Below you'll find shear modulus, mean nearest-neighbour distance, density and elastic constant C11 for 11 crystals that contain selenium. These are calculated values. I used UPET 0.3.1 with PET-OMat-S+D3(BJ). Calculations like these cannot show that every crystal here can be made. Some of them are only known on paper.

```
crystal            shear modulus (GPa)  mean nearest-neighbour distance (Å)  density (g/cm³)  C11 (GPa)
Zn3Te2Se (P3m1)                  22.58                                 2.54              5.6         89
Sb2Se3 (R-3m)                    19.87                                 2.84              6.0         80
Ga8Te2SeS5 (P3m1)                17.99                                 2.43              4.6         89
Ga8TeSe7 (P3m1)                  17.79                                 2.48              5.1         86
BiSbSe2S (R3m)                   16.81                                 2.81              6.5         69
Cd2SeS (I-42d)                   15.23                                 2.57              5.2         65
Ga2Tl2Se3S (P3m1)                15.01                                 2.57              6.4         64
MgCdSe2 (R3m)                    14.62                                 2.59              4.5         74
HgCdSe2 (R3m)                    13.67                                 2.66              6.7         71
Cd2HgSe3 (P3m1)                  13.58                                 2.66              6.3         72
Hg5Te4Se (I-4)                   13.30                                 2.76              7.8         54
```

The shear modulus ranges from 13.30 GPa for Hg5Te4Se to 22.58 GPa for Zn3Te2Se. Crystals with a higher elastic constant C11 mostly have a higher shear modulus as well. It's a tendency, not a rule. Compare MgCdSe2 with BiSbSe2S. MgCdSe2 has a higher elastic constant C11 (74 GPa against 69 GPa). Its shear modulus, though, is lower: 14.62 GPa against 16.81 GPa.